Below are the electron affinity and band gap of 11 films with (11-20) faces. These were computed, not measured. We used PW91 as run in Quantum ESPRESSO 7.5. The geometries came from an earlier relaxation with PBEsol.

| crystal | crystal structure | film | electron affinity (eV) | band gap (eV) |
|---|---|---|---|---|
| BeO(11-20) | wurtzite | 8.1 Å | 1.414 | 5.995 |
| LaAlO3(11-20) | R-3c | 10.7 Å | 2.456 | 3.835 |
| MgZn2S3(11-20) | P3m1 | 7.7 Å | 3.438 | 2.737 |
| GaAlN2(11-20) | – | 8 Å, Al at the surface | 3.567 | 2.178 |
| Sc2Al3Ga5N10(11-20) | – | 8 Å, Sc at the surface | 2.371 | 2.102 |
| Y2Al3Ga5N10(11-20) | – | 8 Å, Y at the surface | 2.000 | 1.737 |
| Al3Ga5In2N10(11-20) | – | 8 Å, In at the surface | 4.054 | 1.459 |
| Pb2SeS(11-20) | R-3m | 8.5 Å | 3.476 | 1.191 |
| CaZn2SbAs(11-20) | P3m1 | 8.5 Å | 3.351 | 0.759 |
| InN(11-20) | wurtzite | 5.3 Å | 4.836 | 0.439 |
| BiP(11-20) | R3m | 10.2 Å | 4.234 | 0.281 |

Band gap and electron affinity tended to move in opposite directions. A larger band gap usually came with a smaller electron affinity. Compare MgZn2S3(11-20) with Y2Al3Ga5N10(11-20). The band gap of MgZn2S3(11-20) was 2.737 eV, that of Y2Al3Ga5N10(11-20) was 1.737 eV. The electron affinity came to 3.438 eV and 2.000 eV. So the electron affinity of MgZn2S3(11-20) was larger, against the tendency. The electron affinity was largest for InN(11-20) (4.836 eV) and smallest for BeO(11-20) (1.414 eV).